### The volume per atom, density, bulk modulus and Young's modulus of crystals of space group P-3m1

The table below lists the volume per atom, density, bulk modulus and Young's modulus of 8 crystals of space group P-3m1, all calculated with MACE-MPA-0 in MACE 0.3.16.

```
crystal     volume per atom (Å³)  density (g/cm³)  bulk modulus (GPa)  Young's modulus (GPa)
Ti4GaSn                     17.3            6.088              133.66                 168.37
Al6NiAg3                    17.0            5.309               86.25                  68.23
Mn3Cu3Sn2                   14.6            8.406               39.37                  84.88
GdLuO3                      13.5            9.329              155.39                 111.59
Co2PdSi6                    14.0            5.178              175.03                 140.33
Ni4Te3Se                    18.0            8.040               99.24                  72.37
Ti2MnFe9N3                  10.7            7.167              190.43                 219.68
Ba3ZrHf2O9                  15.1            7.386              155.93                 232.44
```

The highest Young's modulus belongs to Ba3ZrHf2O9 (232.44 GPa), while Al6NiAg3 has the lowest (68.23 GPa). The bulk modulus and the Young's modulus are broadly linked, in that crystals with a higher bulk modulus mostly show a higher Young's modulus. One exception is Al6NiAg3. Its bulk modulus of 86.25 GPa is higher than the 39.37 GPa of Mn3Cu3Sn2, but its Young's modulus, at 68.23 GPa, is lower than that of Mn3Cu3Sn2, at 84.88 GPa.